# Results for crystals that contain tellurium: density, minimum direct gap and volume per atom

For 9 crystals that contain tellurium, the density, minimum direct gap and volume per atom were calculated with LDA, using VASP. The results are given in the table below. The mean atomic mass in the table is not a result of the calculations. It follows directly from the formula.

```
crystal	structure	mean atomic mass (u)	density (g/cm³)	minimum direct gap (eV)	volume per atom (Å³)
WTeSe	R3m	130.1	9.8	1.45	21.964
GaIn3Te2Se2	Cm	103.4	5.7	0.17	30.046
CaTe	zinc blende	83.8	3.3	2.98	41.599
GeSnTe2	R3m	111.6	6.7	0.28	27.861
BeCdTeSe	Pmm2	82.0	5.6	1.01	24.148
SiTe2O6	P2_1/c	42.1	5.4	3.63	12.999
GeTe	wurtzite	100.1	5.2	0.59	32.129
Na2Ca3Te4	P-43m	75.2	3.2	2.87	38.703
KLiTe	P4/nmm	57.9	3.5	2.57	27.596
```

At the upper end of the density values is WTeSe, with 9.8 g/cm³. At the lower end is Na2Ca3Te4, with 3.2 g/cm³. The density and the mean atomic mass mostly move in the same direction. A crystal with a higher density usually also has a higher mean atomic mass. Compare SiTe2O6 and CaTe: the density is higher for SiTe2O6 (5.4 g/cm³ as opposed to 3.3 g/cm³), yet the mean atomic mass of SiTe2O6 is lower, at 42.1 u against 83.8 u. Density equals mean atomic mass divided by volume per atom. For CaTe, the mean atomic mass is higher than for SiTe2O6, but the volume per atom is 41.599 Å³ against 12.999 Å³. The larger volume explains why CaTe is still the less dense of the two. Of the crystals in the table, 3 contain selenium. Their mean density is 7.0 g/cm³, while the remaining crystals average 4.5 g/cm³.